Calculated electron affinity, minimum direct gap and ionisation energy of films that contain aluminium

The following table gives calculated values for 8 films that contain aluminium: the electron affinity, minimum direct gap and ionisation energy, obtained with PBE0@PBE in GPAW 26.7.0. All crystal structures had first been relaxed with LDA, and the calculations start from these.

| crystal | crystal structure | film | electron affinity (eV) | minimum direct gap (eV) | ionisation energy (eV) |
|---|---|---|---|---|---|
| AlGaO3(001) | C2/m | 11.0 Å | 4.4 | 4.2 | 8.554 |
| NaAlSeS(11-20) | R3m | 9.0 Å | 2.2 | 3.6 | 5.827 |
| InAlN2(11-20) | P3m1 | 6.6 Å | 3.6 | 2.9 | 6.527 |
| Ga3AlAs4(010) | Cm | 9.9 Å | 3.4 | 2.9 | 5.913 |
| Al2InAs3(100) | I-4m2 | 8.2 Å | 3.5 | 2.8 | 5.899 |
| AlGaSbAs(11-20) | R3m | 8.3 Å | 3.5 | 2.4 | 5.535 |
| Al3Sb2As(010) | Imm2 | 12.7 Å | 3.8 | 2.3 | 5.578 |
| Al3GaSbAs3(010) | Cm | 10.2 Å | 3.9 | 2.2 | 5.784 |

In this table, the electron affinity and the minimum direct gap show no clear relation to each other.